### Maximum atomic spin moment, mean nearest-neighbour distance and density of states near the Fermi level of crystals of three elements

Listed below are the maximum atomic spin moment, mean nearest-neighbour distance and density of states near the Fermi level of 9 crystals of three elements, as calculated with PBE in VASP.

| crystal | structure | max. spin moment of an atom (μB) | mean nearest-neighbour distance (Å) | DOS within 0.2 eV of the Fermi level (states/eV per atom) |
|---|---|---|---|---|
| VMnN2 | R-3m | 2.6 | 2.0562 | 0.7 |
| TiNbCo4 | F-43m | 0.4 | 2.4881 | 1.5 |
| Co3Ni5Ru2 | P-6m2 | 1.5 | 2.4970 | 1.6 |
| Fe2CoRu | P4/mmm | 2.8 | 2.5024 | 1.2 |
| MnFe3Ni4 | I4/mmm | 3.0 | 2.5277 | 0.9 |
| Mn2FePt | P4/mmm | 3.7 | 2.5409 | 0.9 |
| SmZn2Pd2 | I4/mmm | 5.5 | 2.6753 | 2.5 |
| Zn2CrTe3 | Imm2 | 3.6 | 2.6780 | 0.4 |
| NaDyS2 | R-3m | 4.7 | 2.8012 | 1.2 |

SmZn2Pd2 has the largest maximum atomic spin moment of all entries (5.5 μB), while TiNbCo4 has the smallest (0.4 μB). On the whole, a larger mean nearest-neighbour distance tends to come with a larger maximum atomic spin moment.

An exception: TiNbCo4 has a mean nearest-neighbour distance of 2.4881 Å and VMnN2 one of 2.0562 Å, so the mean nearest-neighbour distance of TiNbCo4 is larger. Even so, the maximum atomic spin moment of TiNbCo4 (0.4 μB) is smaller than that of VMnN2 (2.6 μB). Averaged over the 3 crystals that contain cobalt, the maximum atomic spin moment is 1.6 μB. For the remaining crystals the mean is 3.9 μB.